For 14 films with (110) faces, electron affinity, ionisation energy and band gap were calculated with WC using SIESTA. The results are given below. Relaxation of the structures had been done separately with PBE.

| crystal | crystal structure | film | electron affinity (eV) | ionisation energy (eV) | band gap (eV) |
|---|---|---|---|---|---|
| Y2Si2SO6(110) | – | 11 Å, S at the surface | 2.32 | 6.494 | 4.18 |
| Y2Si2SeO6(110) | – | 11 Å, Se at the surface | 2.52 | 6.405 | 3.89 |
| Y2Si2O7(110) | – | 11 Å, O at the surface | 1.88 | 6.209 | 4.33 |
| SiSe2(110) | I-42d | 10.6 Å | 4.14 | 6.113 | 1.97 |
| HfSnS4(110) | I4_1/a | 8.8 Å | 4.98 | 5.886 | 0.91 |
| SiGeSn2(110) | Imm2 | 4.1 Å, H-capped | 3.24 | 5.632 | 2.40 |
| AlP(110) | zinc blende | 9.7 Å | 4.59 | 5.527 | 0.94 |
| Ba2ZnMoO6(110) | Fm-3m | 11.6 Å | 3.43 | 5.312 | 1.89 |
| SiGe(110) | zinc blende | 4.0 Å, H-capped | 2.82 | 5.010 | 2.20 |
| PbSe(110) | rock salt | 13.2 Å | 3.68 | 4.612 | 0.93 |
| HfReTe2S2(110) | Imm2 | 10.5 Å | 4.38 | 4.590 | 0.21 |
| SnC(110) | zinc blende | 7.2 Å, H-capped | 2.38 | 4.546 | 2.16 |
| HfTiNi2Sn2(110) | Pmn2_1 | 3.8 Å | 3.99 | 4.151 | 0.16 |
| CaMgGe(110) | half-Heusler | 14.4 Å | 2.47 | 3.213 | 0.75 |

Crystals with a larger band gap tend to have a higher ionisation energy as well. SnC(110) and HfSnS4(110) do not follow this tendency. SnC(110) has the larger band gap (2.16 eV against 0.91 eV), but its ionisation energy is lower (4.546 eV against 5.886 eV). Of all entries, Y2Si2O7(110) shows the largest band gap (4.33 eV) and HfTiNi2Sn2(110) the smallest (0.16 eV). The mean band gap is 4.13 eV among the 3 crystals that contain yttrium and 1.32 eV among the rest.